**Table of maximum atomic spin moment and formation energy for crystals of four elements**

VASP 6.6.1 was used with PBEsol to calculate maximum atomic spin moment and formation energy. The calculations cover 10 crystals of four elements. The table below gives the results. The column for mean atomic mass does not come from the calculations. It is derived from the formula of each crystal.

\begin{tabular}{lrrrr}
\hline
crystal & structure & max. spin moment of an atom (μB) & formation energy (eV/atom) & mean atomic mass (u) \\
\hline
MnRu2BiO6 & R3 & 2.812 & -1.073 & 56.21 \\
AlIn3Co2Ni2 & I4mm & 0.660 & -0.137 & 75.84 \\
Co3PtSnS2 & R-3m & 0.781 & -0.146 & 79.24 \\
V2MnCoO7 & C2 & 4.061 & -1.941 & 29.80 \\
CoNiCu4Ag2 & P4/mmm & 1.427 & 0.212 & 73.44 \\
MnIn2AgSe4 & I-42m & 3.914 & -0.319 & 88.54 \\
Li4TaCo3O8 & R-3m & 2.671 & -1.776 & 32.09 \\
Nb2VMoO8 & Pm & 1.363 & -2.445 & 38.39 \\
RhMoS2O2 & Cmmm & 0.766 & -0.895 & 49.16 \\
Al4CoNi2Ag & Pmmm & 0.394 & -0.472 & 49.01 \\
\hline
\end{tabular}

Of all crystals in the table, CoNiCu4Ag2 has the highest formation energy, with 0.212 eV/atom. Nb2VMoO8 has the lowest, with -2.445 eV/atom. In this table, a higher mean atomic mass tends to go with a higher formation energy. The tendency has exceptions. Compare MnIn2AgSe4 with CoNiCu4Ag2. The mean atomic mass is 88.54 u for MnIn2AgSe4 and 73.44 u for CoNiCu4Ag2, so it is higher for MnIn2AgSe4. The formation energy is -0.319 eV/atom for MnIn2AgSe4 and 0.212 eV/atom for CoNiCu4Ag2, which is lower for MnIn2AgSe4. The results say nothing about whether every crystal can be made. Some of these crystals exist only on paper.